Using VASP with MS2, we obtained the volume per atom and density of 12 crystals that contain sulfur, listed below. The mean atomic mass comes from the formula alone and needs no calculation.

| crystal | structure | volume per atom (Å³) | mean atomic mass (u) | density (g/cm³) |
|---|---|---|---|---|
| CdZnS2 | P-4m2 | 22.32 | 60 | 4.50 |
| YPbS2 | P4/mmm | 23.59 | 90 | 6.34 |
| PbS | rock salt | 26.03 | 120 | 7.63 |
| LiNbS3 | R3c | 19.30 | 39 | 3.37 |
| BeS | zinc blende | 14.21 | 21 | 2.40 |
| YS | rock salt | 20.89 | 60 | 4.81 |
| CdS | rock salt | 20.21 | 72 | 5.93 |
| K4Ta3NbS12 | R3m | 23.45 | 59 | 4.17 |
| CoCu2SnS4 | Fmm2 | 19.33 | 54 | 4.65 |
| Zr2SN | P4/mmm | 14.86 | 57 | 6.38 |
| KNbS3 | R3m | 23.86 | 46 | 3.18 |
| CsYS2 | R-3m | 29.00 | 71 | 4.09 |

Among these crystals, PbS has the highest density (7.63 g/cm³) and BeS the lowest (2.40 g/cm³). Crystals with a higher density tend to have a higher mean atomic mass as well. Compare Zr2SN and CsYS2: the density is higher for Zr2SN (6.38 g/cm³ against 4.09 g/cm³), while the mean atomic mass of Zr2SN is lower (57 u against 71 u). Density is mean atomic mass over volume per atom, so the larger volume per atom of CsYS2 (29.00 Å³ against 14.86 Å³ for Zr2SN) makes it the less dense crystal despite its heavier atoms. For the 3 crystals that contain niobium, the density averages 3.57 g/cm³. The other crystals average 5.19 g/cm³.